Maximum atomic spin moment and density of states near the Fermi level of point defects in crystals that contain cobalt

For 9 point defects in crystals that contain cobalt, the maximum atomic spin moment and density of states near the Fermi level were calculated with PBEsol, using GPAW. The results are given in the following table. The atomic positions and cell shapes were taken from an earlier relaxation with r2SCAN.

```
crystal   crystal structure                                              defect  max. spin moment of an atom (μB)  DOS within 0.4 eV of the Fermi level (states/eV per atom)
FeCo              CsCl type                          Si-doped, cell of 32 atoms                              2.69                                                      0.950
Co                      hcp            far pair of Sb dopants, cell of 36 atoms                              1.68                                                      1.069
TaCoW2                F-43m  W vacancy (next to 4 Co and 4 W), cell of 31 atoms                              1.26                                                      0.782
TiCo3            Cu3Au type                          Hf-doped, cell of 32 atoms                              0.92                                                      1.320
BeCo              CsCl type                          As-doped, cell of 32 atoms                              0.18                                                      0.938
FeCo2Ge             Heusler                          Sb-doped, cell of 32 atoms                              2.69                                                      1.203
TaCo4Ir               F-43m                        Ir vacancy, cell of 23 atoms                              1.34                                                      1.387
CoSi2              fluorite                          Fe-doped, cell of 48 atoms                              1.95                                                      0.391
In2CoAu2               P3m1                          Ga-doped, cell of 30 atoms                              1.21                                                      0.788
```

Within this set of crystals, the maximum atomic spin moment and the density of states near the Fermi level showed no clear connection.